The table below lists the change in volume per atom and distance to the site's neighbours of 11 point defects in crystals that contain aluminium. All values were calculated with PBEsol in VASP.

```
crystal	crystal structure	defect	change in volume (%)	mean distance to neighbours (Å)
AlGaO3	Cm	16.7% Pb	5.3	2.15
Al5Co2	P6_3/mmc	Pb-doped, cell of 28 atoms	3.6	2.70
Al6Ag	C2/m	4.17% Pb	3.5	3.01
Al4C3	R-3m	Si-doped, −1.5% biaxial strain in the (0001) plane, cell of 28 atoms	3.5	2.21
Al2Fe	I4/mmm	11.1% Ag	3.1	2.57
AlAs	zinc blende	Mg-doped, cell of 32 atoms	0.9	2.57
Al3InC3	P-6m2	Pb-doped, cell of 28 atoms	0.4	2.17
Al2Pd	antifluorite	12.5% Pt	0.1	2.55
Al5Ni2	I4/mmm	10% Zn	-0.7	2.53
AlPt3	P4/mbm	Ni-doped, cell of 32 atoms	-1.0	2.67
Al2SbAs	R3m	12.5% Si	-1.8	2.43
```

Within this set, knowing the distance to the site's neighbours of a crystal says little about its change in volume per atom. The distance to the site's neighbours hardly separates Al2Fe with 11.1% Ag (2.57 Å) from Al2Pd with 12.5% Pt (2.55 Å). The change in volume per atom does, with 3.1 % against 0.1 %.